**Reading a table of point defects in crystals that contain tin: distance to the site's neighbours, change in volume per atom and maximum atomic spin moment**

We begin with a table of 6 point defects in crystals that contain tin, giving the distance to the site's neighbours, change in volume per atom and maximum atomic spin moment of each as calculated with PBE in the program CP2K 2026.2.

```
crystal     crystal structure                      defect  mean distance to neighbours (Å)  change in volume (%)  max. spin moment of an atom (μB)
HfSnSe2S2                  C2  Al-doped, cell of 30 atoms                             2.33                 −1.07                             0.448
Sn3N4                    P31c   C-doped, cell of 28 atoms                             2.13                  0.60                             0.886
Si2GeSn3N8                 Pm                     6.25% C                             2.04                  1.01                             0.910
Ba3Hf2SnO9             P4/mmm                     11.1% N                             2.15                  1.29                             0.908
HfSn3O8                  C2/m                     12.5% N                             2.14                  1.82                             0.995
ZnCdSnO4               Pmc2_1                     6.25% N                             2.16                  2.18                             1.035
```

As a general tendency, where the change in volume per atom is larger, the maximum atomic spin moment is larger too. Compare Ba3Hf2SnO9 with 11.1% N with Si2GeSn3N8 with 6.25% C. The change in volume per atom of Ba3Hf2SnO9 with 11.1% N is larger (1.29 % against 1.01 %), while its maximum atomic spin moment is smaller (0.908 μB against 0.910 μB). Averaged over the 3 crystals that contain oxygen, the maximum atomic spin moment comes to 0.979 μB, compared with 0.748 μB for the rest.